Outward shift of the neighbours, defect formation energy and maximum shift of a host atom of point defects in crystals that contain tin

For 9 point defects in crystals that contain tin, outward shift of the neighbours, defect formation energy and maximum shift of a host atom as calculated with PBEsol using GPAW.

```
crystal      crystal structure                                                defect  mean outward shift of neighbours (Å)  defect formation energy (eV)  max. shift of a host atom (Å)
SiGe2Sn                    R3m  Ge vacancy (next to 3 Si and 1 Sn), cell of 27 atoms                                -0.510                         1.411                            2.2
Si2GeSn                   Pmm2                          Ge vacancy, cell of 31 atoms                                -0.291                         2.102                            0.5
SiGeSn2                  P-4m2                          Si vacancy, cell of 31 atoms                                -0.503                         0.872                            0.5
Si5Sn3                    Pmm2     Si-on-Sn antisite (site 1 of 3), cell of 32 atoms                                -0.166                         0.217                            0.2
SnPb3TeSe2S               Pmmm                    Pb-on-S antisite, cell of 32 atoms                                 0.106                         2.588                            0.1
SnSeS                        –            Se-on-Sn antisite, sheet, cell of 36 atoms                                -0.011                         1.706                            0.1
SnPbO3                     R3c                   Pb-on-Sn antisite, cell of 30 atoms                                 0.076                         2.650                            0.1
Si7SnC8                     Cm             C vacancy (site 5 of 8), cell of 31 atoms                                 0.065                         4.055                            0.1
SnPbSe2                 P4/mmm                   Se-on-Pb antisite, cell of 32 atoms                                -0.065                         2.307                            0.1
```

Crystals with a larger outward shift of the neighbours mostly have a smaller maximum shift of a host atom. Similar outward shift of the neighbours, different maximum shift of a host atom: the Ge vacancy in SiGe2Sn has -0.510 Å and 2.2 Å, the Si vacancy in SiGeSn2 has -0.503 Å and 0.5 Å. Defect energies are for neutral defects, with atoms exchanged with the pure elements.